Table of volumes per atom: crystals that contain magnesium

For 16 crystals that contain magnesium, volumes per atom were calculated with PET-OMat-S in UPET, and the table gives the results. The mean atomic masses are fixed by the formulas and were not calculated.

| crystal | volume per atom (Å³) | mean atomic mass (u) |
|---|---|---|
| MgZn5Bi4 (P-42m) | 29.47 | 118.71 |
| MgCd3Te4 (Pm) | 35.87 | 108.99 |
| MgRuSn4 (I4/mcm) | 22.28 | 100.04 |
| Mg3Hg3As2P (P-6) | 21.78 | 95.06 |
| Mg2Zn3Te5 (R3m) | 31.51 | 88.28 |
| MgPbSeS (P3m1) | 31.39 | 85.63 |
| Mg3Pb2SeS4 (Imm2) | 28.46 | 69.45 |
| Mg3HgSe2S2 (Pmm2) | 25.86 | 61.95 |
| MgZnSe2 (R3m) | 25.29 | 61.91 |
| Mg3As2 (P-3m1) | 21.56 | 44.55 |
| MgCd2Co3O6 (Cm) | 13.73 | 43.49 |
| MgTaVO6 (Cm) | 12.14 | 39.13 |
| Mg3Al3Cd (Cm) | 19.88 | 38.04 |
| MgZnO2 (Pmc2_1) | 12.31 | 30.42 |
| Mg2CrSeO8 (Amm2) | 12.73 | 25.63 |
| Mg2NiH4 (Cmmm) | 9.28 | 15.90 |

MgCd3Te4 has the largest volume per atom in the table, 35.87 Å³. The smallest belongs to Mg2NiH4, with 9.28 Å³. As a rule, though not in every case, the crystals with a larger volume per atom also have a higher mean atomic mass. An exception is MgPbSeS. Its volume per atom, 31.39 Å³, is larger than that of MgRuSn4, 22.28 Å³, but its mean atomic mass, 85.63 u, is lower than the 100.04 u of MgRuSn4. Mean atomic mass values of 69.45 u for Mg3Pb2SeS4 and 95.06 u for Mg3Hg3As2P give another exception: the mean atomic mass of Mg3Pb2SeS4 is lower, although its volume per atom is larger (28.46 Å³ against 21.78 Å³). Mg3Hg3As2P and Mg3As2 have nearly the same volume per atom, 21.78 Å³ and 21.56 Å³, but clearly different mean atomic masses, 95.06 u and 44.55 u.

Some of these crystals exist only on paper, and calculations like these do not tell whether all of them can be made.